### Crystals of space group R-3: band gaps

Below are 11 crystals of space group R-3. Their band gaps were calculated with PBEsol+U. The program was VASP. These calculations start from structures relaxed with PBE. The mean atomic mass was not calculated. It is taken from the formula.

| crystal | mean atomic mass (u) | band gap (eV) |
|---|---|---|
| Li2ReMoO6 | 39 | 0.00 |
| Ag2ReMoO6 | 59 | 0.00 |
| Na2ReMoO6 | 42 | 0.00 |
| Cu2ReMoO6 | 51 | 0.00 |
| VMnB2O6 | 22 | 0.00 |
| TiCoO3 | 31 | 2.08 |
| TiMnO3 | 30 | 2.62 |
| CdTiO3 | 42 | 3.01 |
| HfNiO3 | 57 | 3.63 |
| MgTiO3 | 24 | 3.85 |
| Gd2AlGaO6 | 51 | 4.52 |

Split the table into two groups. The 4 crystals that contain molybdenum have a mean band gap of 0.00 eV. The rest have a mean of 2.82 eV. Compare the band gap with the mean atomic mass. No clear pattern appears.